## Table of minimum direct gaps for crystals of space group P4/mmm

This table covers 10 crystals of space group P4/mmm. It gives their minimum direct gaps, calculated with PBE0. The program was VASP. The geometries come from an earlier relaxation with PBE. Unlike the other columns, the mean atomic mass follows from the formula.

```json
[
  {"crystal": "Cs2SnPbBr6", "mean atomic mass (u)": 107.1, "minimum direct gap (eV)": 2.46},
  {"crystal": "Ba3CdP2O", "mean atomic mass (u)": 86.0, "minimum direct gap (eV)": 2.06},
  {"crystal": "ScPb2BiO6", "mean atomic mass (u)": 76.4, "minimum direct gap (eV)": 1.52},
  {"crystal": "TaAlPb2O6", "mean atomic mass (u)": 71.8, "minimum direct gap (eV)": 3.27},
  {"crystal": "BaSrHf2O6", "mean atomic mass (u)": 67.8, "minimum direct gap (eV)": 6.20},
  {"crystal": "Sr2TiPbO6", "mean atomic mass (u)": 52.6, "minimum direct gap (eV)": 2.69},
  {"crystal": "BaSrZr2O6", "mean atomic mass (u)": 50.3, "minimum direct gap (eV)": 5.84},
  {"crystal": "BaSrTi2O6", "mean atomic mass (u)": 41.7, "minimum direct gap (eV)": 4.15},
  {"crystal": "RbLaTi2O6", "mean atomic mass (u)": 41.6, "minimum direct gap (eV)": 4.10},
  {"crystal": "YHF2", "mean atomic mass (u)": 32.0, "minimum direct gap (eV)": 6.42}
]
```

The minimum direct gap and the mean atomic mass tend to move in opposite directions. A larger minimum direct gap usually comes with a lower mean atomic mass. Compare BaSrHf2O6 and RbLaTi2O6. The minimum direct gap of BaSrHf2O6 is larger: 6.20 eV against 4.10 eV. But its mean atomic mass is higher: 67.8 u against 41.6 u. Of all entries, YHF2 has the largest minimum direct gap: 6.42 eV. At the other end is ScPb2BiO6, with 1.52 eV.